### Mean nearest-neighbour distance, density of states near the Fermi level and formation energy calculated for crystals that contain niobium

The mean nearest-neighbour distance, density of states near the Fermi level and formation energy shown here were obtained from r2SCAN calculations in VASP 6.6.1 for 10 crystals that contain niobium.

\begin{tabular}{lrrrr}
\hline
crystal & structure & mean nearest-neighbour distance (Å) & DOS within 0.2 eV of the Fermi level (states/eV per atom) & formation energy (eV/atom) \\
\hline
NbO2 & fluorite & 2.1528 & 1.2 & -2.59 \\
NbGeSnC & P3m1 & 2.2233 & 0.6 & 0.63 \\
Ta7Nb & Im-3m & 2.8677 & 1.3 & 0.01 \\
Ta4Nb2N3 & Cm & 2.1499 & 0.3 & -1.06 \\
NbWMoSi6 & I4mm & 2.6141 & 0.2 & -0.39 \\
TaNbCo3Ru3 & P-4m2 & 2.6246 & 1.0 & -0.10 \\
HfTiNb2Si4 & R3m & 2.5697 & 0.6 & -0.38 \\
HfNbRu4Si4 & P4/mmm & 2.4715 & 0.5 & -0.60 \\
Ta5NbC3 & P31m & 2.1886 & 0.2 & -0.71 \\
NbWC2 & Pmm2 & 2.2113 & 0.6 & -0.21 \\
\hline
\end{tabular}

At the top end, the formation energy of NbGeSnC was 0.63 eV/atom. At the bottom end was NbO2, with a formation energy of -2.59 eV/atom. I found that a larger mean nearest-neighbour distance usually went together with a higher formation energy.

NbWMoSi6 and NbGeSnC went against this. With 2.6141 Å, NbWMoSi6 had a larger mean nearest-neighbour distance than NbGeSnC, which had 2.2233 Å. Even so, the formation energy of NbWMoSi6, -0.39 eV/atom, was lower than that of NbGeSnC, 0.63 eV/atom. Another exception was HfNbRu4Si4 compared with NbWC2. With 2.4715 Å, HfNbRu4Si4 had the larger mean nearest-neighbour distance (against 2.2113 Å for NbWC2), yet we obtained a lower formation energy for HfNbRu4Si4, -0.60 eV/atom against -0.21 eV/atom. With a mean nearest-neighbour distance of 2.1528 Å, NbO2 was almost level with Ta4Nb2N3, which had 2.1499 Å. The formation energy of the two, however, was -2.59 eV/atom and -1.06 eV/atom, a clear difference.